Calculated density and Poisson's ratio of crystals with the cubic perovskite structure

For 8 crystals with the cubic perovskite structure, the density and Poisson's ratio were calculated with PBEsol, using the unnamed code. The results are collected in the following table.

```
crystal,density (g/cm³),Poisson's ratio
BaTiO3,6.189,0.2339
BaSnO3,7.209,0.2366
KTaO3,7.032,0.2381
NaTaO3,6.812,0.2625
LiTaO3,6.462,0.2783
BaTiS3,4.343,0.2845
BaTiSe3,5.649,0.3114
TaAgO3,9.065,0.3183
```

Between the density and the Poisson's ratio, no clear relation could be made out for these crystals. The Poisson's ratio ranged from 0.2339 for BaTiO3 to 0.3183 for TaAgO3. The series BaTiO3 0.2339, BaTiS3 0.2845, BaTiSe3 0.3114 showed a steady rise of the Poisson's ratio as one element was replaced by the next one down its group.